The table below gives the maximum atomic spin moment and density of states near the Fermi level of 7 crystals that contain tellurium, which I calculated with vdW-DF-cx in SIESTA. I took the structures from an earlier relaxation at the rev-vdW-DF2 level. The mean atomic mass is not a calculated result but follows directly from the formula.

| crystal | max. spin moment of an atom (μB) | DOS within 0.2 eV of the Fermi level (states/eV per atom) | mean atomic mass (u) |
|---|---|---|---|
| CrTeSe (P3m1) | 2.609 | 0.51 | 86 |
| VMoTe2Se2 (P3m1) | 0.938 | 0.26 | 93 |
| CrPtTeS (R3m) | 2.812 | 0.48 | 102 |
| MnPtTeS (R3m) | 3.319 | 0.43 | 102 |
| VMoTe4 (P-6m2) | 0.969 | 0.25 | 110 |
| CrMoTe4 (P-6m2) | 2.380 | 0.38 | 110 |
| VWTe3Se (P3m1) | 0.971 | 0.29 | 116 |

Where the maximum atomic spin moment is larger, the density of states near the Fermi level tends to be higher too. The tendency does not hold for MnPtTeS and CrTeSe. Although MnPtTeS has the larger maximum atomic spin moment, 3.319 μB compared with 2.609 μB, its density of states near the Fermi level of 0.43 states/eV per atom is lower than the 0.51 states/eV per atom of CrTeSe.